Worked example with crystals that contain arsenic and their basal-plane lattice thermal conductivity at 300 K, bulk modulus and formation energy

We calculated the basal-plane lattice thermal conductivity at 300 K, bulk modulus and formation energy for 15 crystals that contain arsenic and collected the results in the table below. The method was PBEsol, and the program was the unnamed code.

\begin{tabular}{lrrrr}
\hline
crystal & structure & basal-plane lattice thermal conductivity at 300 K (W/(m K)) & bulk modulus (GPa) & formation energy (eV/atom) \\
\hline
In7Sb3As4 & R3m & 8.1 & 49 & -0.116 \\
B7Sb2As2P3 & R3m & 201.6 & 137 & 0.014 \\
Al6AsN5 & P31m & 44.0 & 166 & -1.147 \\
Al2GaIn2As5 & R3m & 18.2 & 64 & -0.290 \\
CuGeAsTe & R3m & 11.5 & 64 & -0.004 \\
AlGa2In2As5 & R3m & 17.0 & 63 & -0.264 \\
In4SbAsP2 & I-42m & 14.7 & 56 & -0.144 \\
Zn2GeSnAs4 & I-4 & 14.1 & 64 & -0.134 \\
B3SbAsP & P3m1 & 199.5 & 132 & 0.072 \\
GaIn2SbAs2 & I-4m2 & 8.8 & 53 & -0.142 \\
Al4CdAs4S & R3m & 20.9 & 70 & -0.492 \\
In6SbAs3P2 & P3m1 & 10.3 & 56 & -0.146 \\
Al2Ga4Sb3As3 & P3m1 & 22.8 & 60 & -0.214 \\
Al4CdAs4Se & R3m & 16.3 & 68 & -0.457 \\
Al2In4As5P & P3m1 & 16.2 & 62 & -0.255 \\
\hline
\end{tabular}

Of all the crystals, B7Sb2As2P3 had the highest basal-plane lattice thermal conductivity at 300 K (201.6 W/(m K)), while In7Sb3As4 had the lowest (8.1 W/(m K)). As a rule, a higher basal-plane lattice thermal conductivity at 300 K went along with a higher bulk modulus in this table. The rule was a tendency, and it had exceptions.

The trend did not hold for every pair. Al2Ga4Sb3As3 had the higher basal-plane lattice thermal conductivity at 300 K (22.8 W/(m K) against 11.5 W/(m K)), yet its bulk modulus (60 GPa) was lower than that of CuGeAsTe (64 GPa). Averaged over the 5 crystals that contain phosphorus, the basal-plane lattice thermal conductivity at 300 K was 88.5 W/(m K). Averaged over the others, it was 18.2 W/(m K).